The table lists the density of states near the Fermi level and distance to the site's neighbours of 19 point defects in crystals that contain titanium, calculated with LAK in VASP.

| crystal | crystal structure | defect | DOS within 0.4 eV of the Fermi level (states/eV per atom) | mean distance to neighbours (Å) |
|---|---|---|---|---|
| Ti | hcp | 5.56% Ga | 1.0 | 2.8978 |
| Zr2HfTiN4 | R3m | 12.5% Ta | 0.3 | 2.2282 |
| HfTi4N5 | C2/m | S-doped, cell of 30 atoms | 0.4 | 2.3967 |
| TiAl3NiPt | Amm2 | 25% Mg | 0.5 | 2.7586 |
| Ti6Al16Ir7 | Fm-3m | Nb-doped, cell of 29 atoms | 0.4 | 3.0676 |
| YTiSi | P4/nmm | 25% V | 0.9 | 2.7616 |
| Ti4C3N | Pm-3m | F-doped, cell of 32 atoms | 0.2 | 2.3282 |
| TiNb2C3 | P-3m1 | 16.7% N | 0.4 | 2.2853 |
| Ti3AlC2 | P6_3/mmc | 16.7% Nb | 0.3 | 2.1783 |
| Ti4WC5 | R-3m | 20% P | 0.3 | 2.5148 |
| Ti2Sn | P6_3/mmc | 25% Sb | 0.9 | 2.9607 |
| HfTiC2 | C2/m | 25% Nb | 0.2 | 2.2668 |
| ZrTiSi4 | F222 | 16.7% Hf | 0.3 | 2.7632 |
| Hf2Ti3N5 | C2/m | 25% Zr | 0.4 | 2.2512 |
| TiN | I4/mmm | 25% C, −0.75% biaxial strain in the (001) plane | 0.3 | 2.0897 |
| TiNbPb2O6 | Pmm2 | 8.33% N | 0.1 | 2.1343 |
| TiOsP | P-62m | 16.7% Nb | 0.5 | 2.9203 |
| HfTiN2 | P4/mmm | Se-doped, cell of 32 atoms | 0.4 | 2.5041 |
| Ti2AlCu | P4/mmm | 25% Pb | 1.0 | 2.9711 |

Of the crystals listed, Nb-doped Ti6Al16Ir7 had the largest distance to the site's neighbours (3.0676 Å) and TiN with 25% C the smallest (2.0897 Å). In general, a higher density of states near the Fermi level went together with a larger distance to the site's neighbours, although not in every case. The tendency did not hold for YTiSi with 25% V compared with Nb-doped Ti6Al16Ir7: with a higher density of states near the Fermi level (0.9 states/eV per atom against 0.4 states/eV per atom), YTiSi with 25% V had a smaller distance to the site's neighbours, 2.7616 Å against 3.0676 Å. A second deviation was observed for S-doped HfTi4N5, whose density of states near the Fermi level of 0.4 states/eV per atom exceeded the 0.3 states/eV per atom of ZrTiSi4 with 16.7% Hf, and whose distance to the site's neighbours of 2.3967 Å was nonetheless smaller than that of ZrTiSi4 with 16.7% Hf (2.7632 Å). Grouping the crystals showed a mean distance to the site's neighbours of 2.2997 Å for the 6 that contain nitrogen, against 2.6523 Å for all others.